# Comparing surface energy and density of states near the Fermi level across films with (10-10) faces

Here we have calculated the surface energy and density of states near the Fermi level for 9 films with (10-10) faces, using PBE as the method and Quantum ESPRESSO 7.5 as the program, and collected the results in a table.

| crystal | crystal structure | film | surface energy (J/m²) | DOS within 0.2 eV of the Fermi level (states/eV per atom) |
|---|---|---|---|---|
| Ti(10-10) | P6/mmm | 10.6 Å | 2.42 | 1.322 |
| CrSb(10-10) | NiAs type | 10.4 Å | 0.90 | 0.448 |
| Li5Bi(10-10) | R32 | 7.6 Å | 0.37 | 0.342 |
| Zr2NbN3(10-10) | P-3m1 | 5.6 Å | 2.26 | 0.680 |
| SiC(10-10) | NiAs type | 7.5 Å | 2.93 | 0.428 |
| TiO(10-10) | P-62m | 11.6 Å | 1.93 | 0.618 |
| PdBi(10-10) | NiAs type | 11.2 Å | 0.65 | 0.689 |
| NaHg2(10-10) | P6/mmm | 13.5 Å | 0.38 | 0.375 |
| InCd3(10-10) | R-3m | 4.8 Å | 0.40 | 0.416 |

- Reading down the column, we find that the density of states near the Fermi level is highest for Ti(10-10), at 1.322 states/eV per atom, and lowest for Li5Bi(10-10), at 0.342 states/eV per atom.
- The surface energy and the density of states near the Fermi level generally go up together here: where the surface energy is higher, the density of states near the Fermi level is usually higher too.
- Not every pair follows the trend, however. SiC(10-10) has a higher surface energy than PdBi(10-10), with 2.93 J/m² compared with 0.65 J/m², but its density of states near the Fermi level of 0.428 states/eV per atom is lower than the 0.689 states/eV per atom of PdBi(10-10).